This table holds calculated density and mean nearest-neighbour distance for 10 crystals that contain molybdenum. The method is MACE-MPA-0, and the program is MACE. Mean atomic mass is given for reference. It is determined by the formula, not computed.

```
crystal	density (g/cm³)	mean atomic mass (u)	mean nearest-neighbour distance (Å)
TaNbMo6 (P4/mmm)	10.813	106.2	2.77
TaMo3 (R-3m)	11.931	117.2	2.76
TaMo5 (P4/mmm)	11.376	110.1	2.74
ZrTiMoC (P6_3mc)	6.752	61.8	2.33
WMoN2 (P6_3/mmc)	12.882	77.0	2.16
Nb2V2MoC5 (R-3m)	7.171	44.4	2.15
Sr2RuMoO6 (I4/m)	6.032	46.8	2.14
Mo2N (I4_1/amd)	9.270	68.6	2.12
CrMoN2 (P4/mmm)	7.645	44.0	2.11
CrMoN2 (R-3m)	7.588	44.0	2.11
```

Crystals with a higher mean atomic mass mostly have a larger mean nearest-neighbour distance too. Mo2N and Nb2V2MoC5 go against this. Mo2N has the higher mean atomic mass, 68.6 u to 44.4 u, while its mean nearest-neighbour distance of 2.12 Å is smaller than the 2.15 Å of Nb2V2MoC5.